# Comparison of crystals of space group Pmc2_1 that contain oxygen by formation energy, band gap and mean nearest-neighbour distance

All values below come from r2SCAN calculations in VASP and give the formation energy, band gap and mean nearest-neighbour distance of 14 crystals of space group Pmc2_1 that contain oxygen.

| crystal | formation energy (eV/atom) | band gap (eV) | mean nearest-neighbour distance (Å) |
|---|---|---|---|
| TiSiO4 | -3.12 | 4.20 | 1.68 |
| AlCdNO | -1.52 | 1.15 | 1.92 |
| ZnAlNO | -1.74 | 2.50 | 1.86 |
| SrCaC2O6 | -2.47 | 5.47 | 1.52 |
| MnFeH2O4 | -1.58 | 0.00 | 1.40 |
| SrMgC2O6 | -2.28 | 5.00 | 1.49 |
| MoSnO5 | -1.75 | 1.57 | 1.84 |
| HgGeH2O4 | -1.09 | 0.82 | 1.42 |
| ZnCdO2 | -1.41 | 0.45 | 2.03 |
| AlCoNO | -1.46 | 1.03 | 1.86 |
| CsRbAs2O4 | -1.66 | 4.20 | 2.04 |
| MgZnO2 | -2.30 | 2.65 | 1.96 |
| MgAlNO | -2.23 | 3.49 | 1.88 |
| CdTiO3 | -2.55 | 2.74 | 2.00 |

- Sorting by formation energy roughly reverses the order by band gap: the higher the formation energy, the smaller the band gap, on the whole.
- Compare CsRbAs2O4 with MgZnO2: the formation energy of CsRbAs2O4 is higher at -1.66 eV/atom (against -2.30 eV/atom), but its band gap of 4.20 eV is larger than the 2.65 eV of MgZnO2.
- At the top in formation energy stands HgGeH2O4 with -1.09 eV/atom, at the bottom TiSiO4 with -3.12 eV/atom.